The following table holds work function and surface energy of 15 films with (001) faces, as computed with PBEsol in VASP.

```
crystal       crystal structure    film  work function (eV)  surface energy (J/m²)
V4GaS8(001)               F-43m  14.4 Å               5.251                  0.376
PdSeS(001)               P2_1/c  11.1 Å               5.086                  0.692
Cr3Se4(001)                C2/m  16.8 Å               4.849                  1.222
GaN(001)              rock salt  10.6 Å               4.740                  1.059
Zn2PdPt(001)               Cmcm   6.1 Å               4.726                  1.669
RhGe(001)                 P2_13   4.9 Å               4.573                  1.312
ZnCu2(001)                 Cmcm   9.2 Å               4.548                  1.588
TiSi2(001)                 Cmcm   5.3 Å               4.531                  1.946
Co2Rh(001)                 Immm  15.4 Å               4.521                  2.586
Al2CoNi(001)               P2_1   9.1 Å               4.474                  2.720
RuO2(001)                rutile  15.5 Å               4.425                  1.976
TiPtSi(001)                Pnma  11.0 Å               4.324                  2.547
VC(001)               rock salt  22.6 Å               4.322                  1.468
Al2Cu(001)                 P2/m  13.1 Å               4.254                  1.089
Zr3CN2(001)                Immm   4.9 Å               2.673                  2.827
```

Zr3CN2(001) has the highest surface energy in the table, at 2.827 J/m², and V4GaS8(001) the lowest, at 0.376 J/m². The table shows the surface energy mostly running against the work function: larger work function, lower surface energy. Not every pair follows the pattern. For TiSi2(001) and Al2Cu(001), the work functions are 4.531 eV and 4.254 eV, so TiSi2(001) has the larger work function, yet the surface energies are 1.946 J/m² and 1.089 J/m², and the surface energy of TiSi2(001) is the higher one. Likewise, the comparison of Co2Rh(001) with VC(001) runs against the tendency. Co2Rh(001) has the larger work function, 4.521 eV compared with 4.322 eV, but its surface energy of 2.586 J/m² is higher than the 1.468 J/m² we compute for VC(001). A close match in work function (4.548 eV for ZnCu2(001), 4.521 eV for Co2Rh(001)) goes with a clear difference in surface energy (1.588 J/m² against 2.586 J/m²).